Calculated shear modulus, elastic constant C44, c-axis Drude plasma energy and formation energy for crystals that contain palladium

Each of the 10 crystals that contain palladium in the table was calculated with PBEsol in VASP, and the columns give the shear modulus, elastic constant C44, c-axis Drude plasma energy and formation energy that came out.

\begin{tabular}{lrrrrr}
\hline
crystal & structure & shear modulus (GPa) & C44 (GPa) & c-axis Drude plasma energy (eV) & formation energy (eV/atom) \\
\hline
GaAuPdSn & P3m1 & 15 & 52.9 & 6.3 & -0.351 \\
AgPdSnSb & P3m1 & 26 & 33.8 & 5.1 & -0.264 \\
NiPd & P4/nmm & 78 & 118.6 & 5.5 & 0.022 \\
In3NiPd & P3m1 & 50 & 51.5 & 4.5 & -0.340 \\
FePd & P4/mmm & 91 & 114.0 & 6.3 & -0.033 \\
HgPd & P4/mmm & 38 & 62.7 & 7.9 & -0.231 \\
PdTe & NiAs type & 24 & 21.3 & 6.9 & -0.380 \\
Ag2AuPd & P-6m2 & 42 & 36.1 & 6.5 & -0.042 \\
CaPd5 & P6/mmm & 61 & 58.9 & 5.8 & -0.335 \\
CoNiPd & P3m1 & 96 & 83.4 & 5.6 & 0.081 \\
\hline
\end{tabular}

In the shear modulus column the two ends are CoNiPd and GaAuPdSn: CoNiPd has the highest shear modulus with 96 GPa, and GaAuPdSn the lowest shear modulus with 15 GPa. There is a tendency in the table: a higher shear modulus mostly comes with a higher formation energy. Compare In3NiPd with AgPdSnSb. Although In3NiPd has a higher shear modulus (50 GPa versus 26 GPa), its formation energy is lower (-0.340 eV/atom versus -0.264 eV/atom). The 3 crystals that contain nickel have a mean shear modulus of 75 GPa, the others one of 42 GPa.